Effective electron mass and minimum direct gap of crystals of four elements

This table covers effective electron mass and minimum direct gap for 7 crystals of four elements. The numbers come from calculations. They were run in SIESTA with vdW-DF-cx. The crystal structures were relaxed beforehand with PBE. The mean atomic mass is known from the formula alone. The calculations do not produce it.

```
crystal     structure  electron mass (mₑ)  mean atomic mass (u)  minimum direct gap (eV)
Ba2SrHf3O9       Cmmm                0.46                  69.4                     3.77
Ba2SrZr3O9       Amm2                0.51                  52.0                     3.36
CsRbPb2Br6     P4/mmm                0.22                 111.2                     1.75
Ga3InCu4O8      P-3m1                0.45                  44.1                     0.96
HfCd2PbO6        I4/m                0.17                  70.7                     0.76
CsRbGe2Br6     P4/mmm                0.13                  84.3                     0.67
GaIn2BN4           Pm                0.10                  45.8                     0.50
```

The minimum direct gap and the effective electron mass tend to rise together. A larger minimum direct gap usually comes with a larger effective electron mass. Some crystals may not follow. Not every pair fits. Ba2SrHf3O9 has the larger minimum direct gap, 3.77 eV compared with 3.36 eV for Ba2SrZr3O9. Its effective electron mass, 0.46 mₑ, is smaller than the 0.51 mₑ of Ba2SrZr3O9. Ba2SrZr3O9 has the largest effective electron mass in the table, at 0.51 mₑ. GaIn2BN4 has the smallest, at 0.10 mₑ. Averages help here. The 4 crystals that contain oxygen reach a mean effective electron mass of 0.40 mₑ. The rest give a mean of 0.15 mₑ.